Density and mean nearest-neighbour distance across a set of crystals that contain beryllium

The values in this table were calculated, not taken from elsewhere: density and mean nearest-neighbour distance for 11 crystals that contain beryllium, from MACE-MPA-0 runs in MACE. The mean atomic mass was not a result of the calculations but followed from the formula.

| crystal | structure | mean atomic mass (u) | density (g/cm³) | mean nearest-neighbour distance (Å) |
|---|---|---|---|---|
| HfBe5 | P6/mmm | 37.26 | 6.078 | 2.2388 |
| Be3HgO4 | Amm2 | 36.45 | 5.955 | 1.6725 |
| ZnBeSe2 | R3m | 58.08 | 4.671 | 2.3085 |
| BeCd3S4 | I-42m | 59.31 | 4.379 | 2.2974 |
| BeCuS2 | P-4m2 | 34.17 | 3.484 | 2.1562 |
| LiBeAs | P4/nmm | 30.29 | 3.482 | 2.4432 |
| Be2SeS | P-4m2 | 32.26 | 3.320 | 2.1685 |
| BeSiN2 | Pna2_1 | 16.28 | 3.175 | 1.7576 |
| LiBe2SiGe | P4/nmm | 25.14 | 2.917 | 2.3775 |
| RbBe2BO3F2 | R32 | 22.26 | 2.764 | 1.6263 |
| MgBe3 | P-6m2 | 12.84 | 1.893 | 2.3304 |

Of all the crystals in the table, LiBeAs came out with the largest mean nearest-neighbour distance, 2.4432 Å, while RbBe2BO3F2 came out with the smallest mean nearest-neighbour distance, 1.6263 Å. There was no clear trend between the mean nearest-neighbour distance and the density in this set. ZnBeSe2 and MgBe3 had nearly the same mean nearest-neighbour distance (2.3085 Å and 2.3304 Å) but clearly different density: 4.671 g/cm³ against 1.893 g/cm³.